For 10 films with (10-10) faces, the table gives electron affinity, minimum direct gap and ionisation energy as calculated with PBEsol in VASP. Relaxation of the structures was done separately, with PBE.

| crystal | crystal structure | film | electron affinity (eV) | minimum direct gap (eV) | ionisation energy (eV) |
|---|---|---|---|---|---|
| SiGe(10-10) | wurtzite | 10.3 Å, H-capped | 3.6 | 0.8 | 4.4 |
| HgSe(10-10) | P3_221 | 4.9 Å | 4.4 | 0.9 | 5.3 |
| CdSe(10-10) | wurtzite | 15.2 Å | 4.8 | 0.9 | 5.7 |
| ZnO(10-10) | wurtzite | 8.5 Å | 4.9 | 1.0 | 5.9 |
| NaS(10-10) | P-62m | 17.7 Å | 3.5 | 1.1 | 3.8 |
| MgS(10-10) | P6_3mc | 3.5 Å | 3.6 | 1.1 | 4.8 |
| ZnSe(10-10) | wurtzite | 7.0 Å | 4.0 | 1.8 | 5.8 |
| AlN(10-10) | wurtzite | 10.8 Å | 3.1 | 2.7 | 5.7 |
| SiC(10-10) | wurtzite | 8.0 Å, H-capped | 2.1 | 3.0 | 5.0 |
| K2Si2Pb2O7(10-10) | P-3 | 14.9 Å | 1.7 | 3.1 | 4.7 |

The largest minimum direct gap in the table belongs to K2Si2Pb2O7(10-10), 3.1 eV, the smallest to SiGe(10-10), 0.8 eV. A larger minimum direct gap tends to go with a smaller electron affinity.

One exception is ZnO(10-10). Its minimum direct gap is larger than that of SiGe(10-10), 1.0 eV against 0.8 eV, but its electron affinity is larger, 4.9 eV against 3.6 eV. For the 3 crystals that contain silicon, the mean minimum direct gap is 2.3 eV. For the rest it is 1.4 eV.